# Computed density of states near the Fermi level and mean nearest-neighbour distance of films with (111) faces that contain molybdenum

Listed below are 7 films with (111) faces that contain molybdenum with their density of states near the Fermi level and mean nearest-neighbour distance, all calculated with PBEsol in the unnamed code.

```json
[
  {"crystal": "MnPt6Mo(111)", "film": "9 Å, Mo at the surface", "DOS within 0.2 eV of the Fermi level (states/eV per atom)": 0.8, "mean nearest-neighbour distance (Å)": 2.658},
  {"crystal": "Ag2Mo9(111)", "film": "10 Å, Ag at the surface", "DOS within 0.2 eV of the Fermi level (states/eV per atom)": 0.9, "mean nearest-neighbour distance (Å)": 2.624},
  {"crystal": "Nb2Mo9(111)", "film": "10 Å, Nb at the surface", "DOS within 0.2 eV of the Fermi level (states/eV per atom)": 1.0, "mean nearest-neighbour distance (Å)": 2.612},
  {"crystal": "W2Mo9(111)", "film": "10 Å, W at the surface", "DOS within 0.2 eV of the Fermi level (states/eV per atom)": 0.7, "mean nearest-neighbour distance (Å)": 2.566},
  {"crystal": "Mo(111)", "film": "10 Å, Mo at the surface", "DOS within 0.2 eV of the Fermi level (states/eV per atom)": 0.7, "mean nearest-neighbour distance (Å)": 2.563},
  {"crystal": "Mo3Se2O4(111)", "film": "8 Å, Se at the surface", "DOS within 0.2 eV of the Fermi level (states/eV per atom)": 0.5, "mean nearest-neighbour distance (Å)": 2.190},
  {"crystal": "Mo3S2O4(111)", "film": "8 Å, S at the surface", "DOS within 0.2 eV of the Fermi level (states/eV per atom)": 0.7, "mean nearest-neighbour distance (Å)": 2.161}
]
```

MnPt6Mo(111) has the largest mean nearest-neighbour distance in the table, at 2.658 Å, and Mo3S2O4(111) the smallest, at 2.161 Å. In general, a larger mean nearest-neighbour distance goes with a higher density of states near the Fermi level in this table. Consider MnPt6Mo(111) and Nb2Mo9(111). Although the mean nearest-neighbour distance of MnPt6Mo(111) is larger (2.658 Å against 2.612 Å), its density of states near the Fermi level is lower: 0.8 states/eV per atom against 1.0 states/eV per atom.